**Lattice parameter a, maximum zone-centre phonon frequency without LO shift, Fermi velocity and density computed for a set of crystals with the antifluorite structure that contain platinum**

For 6 crystals with the antifluorite structure that contain platinum, the lattice parameter a, maximum zone-centre phonon frequency without LO shift, Fermi velocity and density were calculated with r2SCAN using VASP 6.6.1, and the results are given below.

| crystal | a (Å) | max. phonon at Γ, no LO shift (cm⁻¹) | mean Fermi velocity (×10⁵ m/s) | density (g/cm³) |
|---|---|---|---|---|
| In2Pt | 6.4106 | 137 | 11.9 | 10.71 |
| Ga2Pt | 5.9357 | 166 | 11.3 | 10.62 |
| Cd2Pt | 6.3952 | 136 | 11.1 | 10.66 |
| Al2Pt | 5.9009 | 298 | 10.4 | 8.05 |
| Pt2Si | 5.7006 | 330 | 5.3 | 15.00 |
| Pt2P | 5.7211 | 232 | 4.3 | 14.94 |

A larger lattice parameter a generally went together with a lower maximum zone-centre phonon frequency without LO shift. In2Pt and Cd2Pt did not follow this tendency. In2Pt had the larger lattice parameter a of the two (6.4106 Å against 6.3952 Å), but its maximum zone-centre phonon frequency without LO shift of 137 cm⁻¹ was higher than the 136 cm⁻¹ of Cd2Pt.